For 10 crystals that contain sulfur, PBE+D3(BJ) calculations in the unnamed code yield the volume per atom and density shown in the table. The mean atomic mass does not come from the calculations. It follows directly from the formula.

```
crystal             volume per atom (Å³)  density (g/cm³)  mean atomic mass (u)
NbMo3Se2S6 (P3m1)                 18.169             5.57                    61
ScNbSe2S2 (Pm)                    21.135             4.71                    60
Mo2Se3S (P3m1)                    19.086             6.68                    77
As4Se2S2BrCl3 (Pm)                23.262             4.21                    59
NbMoSeS3 (P3m1)                   18.591             5.42                    61
In2TeS (R3m)                      30.621             5.28                    97
PtSn2Se2S4 (C2/m)                 22.091             6.00                    80
VWS4 (P-3m1)                      16.945             5.93                    61
As2SeS2 (Cm)                      21.333             4.56                    59
Hf2CS2 (I4/mmm)                   19.782             7.27                    87
```

A higher density usually goes with a higher mean atomic mass in this set. One exception is Mo2Se3S compared with In2TeS. Its density is higher (6.68 g/cm³ against 5.28 g/cm³), while its mean atomic mass is lower (77 u against 97 u). The larger volume per atom of In2TeS explains why it is less dense than Mo2Se3S despite its heavier atoms. Each atom of In2TeS occupies 30.621 Å³, compared with 19.086 Å³ in Mo2Se3S, and density is mean atomic mass divided by volume per atom.